Volume per atom, elastic constant C12 and elastic constant C44 of crystals of space group Pm-3m

For 8 crystals of space group Pm-3m, the volume per atom, elastic constant C12 and elastic constant C44 were computed at the PBEsol level with VASP 6.6.1. The table gives the results.

```
crystal	volume per atom (Å³)	C12 (GPa)	C44 (GPa)
Ca3ZnSe4	23.89	23.2	24.75
YB6	9.68	30.9	34.24
Sc3AlC	17.88	42.5	82.72
Zn4TeSe3	19.50	49.4	30.79
Ag3IO	18.76	73.0	1.30
LuRh3B	14.02	114.5	83.37
Hf3TaC4	11.84	120.8	190.21
AlIn3N4	11.70	136.4	145.26
```

Ca3ZnSe4 reaches the largest volume per atom in the table (23.89 Å³), while YB6 has the smallest (9.68 Å³). As the elastic constant C44 grows, the volume per atom tends to fall, though not in every case. An exception appears between LuRh3B (elastic constant C44 83.37 GPa, volume per atom 14.02 Å³) and YB6 (elastic constant C44 34.24 GPa, volume per atom 9.68 Å³). The elastic constant C44 is higher for LuRh3B, but its volume per atom is larger.